# Crystals that contain antimony compared by longitudinal speed of sound, shear modulus and formation energy

Each of the 10 crystals that contain antimony in the table has its longitudinal speed of sound, shear modulus and formation energy listed, as calculated with MACE-MPA-0 in MACE 0.3.16.

| crystal | structure | longitudinal speed of sound (km/s) | shear modulus (GPa) | formation energy (eV/atom) |
|---|---|---|---|---|
| Ga4SbAsP2 | R3m | 4.77 | 33.3 | −0.30 |
| Si3Sb4 | Fd-3m | 3.60 | 12.9 | 0.32 |
| Na6BiSbO8 | P2 | 4.92 | 39.5 | −1.65 |
| GaIn5Sb3As3 | Cm | 3.64 | 19.3 | −0.17 |
| SrHfZnCd3Sb4 | Pm | 3.00 | 14.0 | −0.24 |
| Al7BSb4As4 | Pm | 4.81 | 24.5 | −0.12 |
| RbKSb2O6 | P4/mmm | 6.62 | 94.9 | −1.61 |
| TaWSb2 | P-6m2 | 4.33 | 54.0 | 0.42 |
| Ta2SbAsO8 | P1 | 4.45 | 44.5 | −2.31 |
| Al3InSb3N | R3m | 4.22 | 16.9 | −0.17 |

The longitudinal speed of sound ranges from 3.00 km/s for SrHfZnCd3Sb4 up to 6.62 km/s for RbKSb2O6. In most pairs, the crystal with the higher longitudinal speed of sound also has the higher shear modulus. Al7BSb4As4 and TaWSb2 go against this. The longitudinal speed of sound is 4.81 km/s for Al7BSb4As4 and 4.33 km/s for TaWSb2, while the shear modulus is 24.5 GPa for Al7BSb4As4 and 54.0 GPa for TaWSb2, so Al7BSb4As4 has the lower shear modulus despite its higher longitudinal speed of sound. Whether all of these crystals can be made is not something these calculations tell us, and some are known only on paper.